For 12 crystals that contain oxygen, the formation energy, minimum direct gap and volume per atom were calculated with PBEsol, using Quantum ESPRESSO. The table collects the results.

\begin{tabular}{lrrr}
\hline
crystal & formation energy (eV/atom) & minimum direct gap (eV) & volume per atom (Å³) \\
\hline
BaSrHf2O6 (I-42m) & -3.4746 & 4.005 & 13.965 \\
Y2Si2O7 (P2\_1/c) & -3.3295 & 5.028 & 12.822 \\
SrCaZr2O6 (Amm2) & -3.3077 & 3.847 & 14.098 \\
Na2TaNbO6 (Pmm2) & -2.6285 & 2.155 & 12.263 \\
La2CdSnO6 (P2\_1/c) & -2.4770 & 1.268 & 14.117 \\
Ca2ScBiO6 (P4/mmm) & -2.2822 & 0.215 & 13.657 \\
NaNb2AgO6 (R3) & -2.2378 & 2.042 & 11.987 \\
MgZnO2 (Amm2) & -2.0798 & 3.005 & 9.548 \\
BaBiBrO2 (I4mm) & -1.9238 & 2.259 & 22.145 \\
CuBO2 (P2\_1/c) & -1.5575 & 1.646 & 11.083 \\
NaLi2CuO2 (I4mm) & -1.3816 & 2.795 & 11.503 \\
SnS2O6 (Pa-3) & -1.3185 & 2.146 & 14.200 \\
\hline
\end{tabular}

The volume per atom ranges from 9.548 Å³ for MgZnO2 to 22.145 Å³ for BaBiBrO2. The volume per atom does not follow the formation energy in any clear way within this set.